# A table of films that contain vanadium with their density of states near the Fermi level and work function

For this exercise, the density of states near the Fermi level and work function of 6 films that contain vanadium were calculated with HISS, using the unnamed code, and collected in the table below. The calculations started from structures that had been relaxed with PBEsol.

| crystal | film | DOS within 0.2 eV of the Fermi level (states/eV per atom) | work function (eV) |
|---|---|---|---|
| Ta2V7(111) | 8 Å, Ta at the surface | 1.11 | 3.1 |
| V3PtRu2(110) | 13 Å, Pt at the surface | 0.51 | 4.8 |
| V7W2(111) | 8 Å, W at the surface | 0.67 | 4.1 |
| VRu(110) | 13 Å, Ru at the surface | 0.79 | 4.8 |
| Ta3VW(100) | 7 Å, V at the surface | 0.76 | 4.1 |
| TiV2C2(11-20) | 7 Å, Ti at the surface | 0.30 | 3.4 |

We found no clear connection between work function and density of states near the Fermi level among these crystals.